# Crystals of space group Cm, computed Young's modulus, minimum optical phonon frequency and volume per atom

Calculated values of Young's modulus, minimum optical phonon frequency and volume per atom for 11 crystals of space group Cm follow. Method: PET-OMat-S. Program: UPET.

\begin{tabular}{lrrr}
\hline
crystal & Young's modulus (GPa) & min. optical phonon at Γ (cm⁻¹) & volume per atom (Å³) \\
\hline
Cu6SeS5 & 61.54 & 18.0 & 17.430 \\
GaSb2AsP2 & 27.26 & 33.3 & 29.154 \\
Mn2TeS & 29.41 & 34.3 & 26.722 \\
In4SbP3 & 68.54 & 39.0 & 28.759 \\
Pd5Pt3Si8 & 166.21 & 54.0 & 15.182 \\
Si7Ge4Sn & 120.60 & 61.4 & 22.586 \\
Al5GaAs3P3 & 107.66 & 63.2 & 22.163 \\
SrMg2Al2 & 49.64 & 76.0 & 26.021 \\
Sc4Al3N7 & 357.80 & 86.0 & 10.339 \\
Al3Ga3Sb2N4 & 142.34 & 94.0 & 15.493 \\
GaB4P5 & 253.63 & 119.3 & 13.248 \\
\hline
\end{tabular}

For Sc4Al3N7 the Young's modulus is 357.80 GPa, the highest Young's modulus listed. For GaSb2AsP2 it is 27.26 GPa, the lowest Young's modulus listed. Where the Young's modulus is higher, the volume per atom is usually smaller. One case against the trend: for In4SbP3 the Young's modulus is 68.54 GPa and the volume per atom is 28.759 Å³, for SrMg2Al2 the Young's modulus is 49.64 GPa and the volume per atom is 26.021 Å³. The higher Young's modulus here comes with the larger volume per atom.